### Crystals of space group R-3 that contain bismuth, formation energy and band gap

The 7 crystals of space group R-3 that contain bismuth in the table are listed with their formation energy and band gap. These were obtained from calculations with PBE in Quantum ESPRESSO. The mean atomic mass comes from the formula alone, not from the calculations.

| crystal | formation energy (eV/atom) | mean atomic mass (u) | band gap (eV) |
|---|---|---|---|
| PdPt3Bi8 | -0.219 | 196.96 | 0.000 |
| AgBiO3 | -0.561 | 72.97 | 0.000 |
| NaBiO3 | -1.149 | 55.99 | 1.132 |
| KBiO3 | -1.170 | 59.21 | 1.220 |
| LiBiO3 | -1.178 | 52.78 | 1.163 |
| NbBiH2O6 | -1.222 | 39.99 | 0.844 |
| Sc2AlBiO6 | -2.657 | 42.19 | 2.898 |

Along LiBiO3 1.163 eV, NaBiO3 1.132 eV, KBiO3 1.220 eV, one element is replaced by the next in its group, and the band gap rises at some steps and falls at others. Crystals with a larger band gap mostly have a lower formation energy. Compare KBiO3 with NbBiH2O6: the band gap is 1.220 eV and 0.844 eV, so KBiO3 has the larger band gap. The formation energy of KBiO3 (-1.170 eV/atom) is nevertheless higher than that of NbBiH2O6 (-1.222 eV/atom).

As a rule, PBE underestimates band gaps relative to measurement.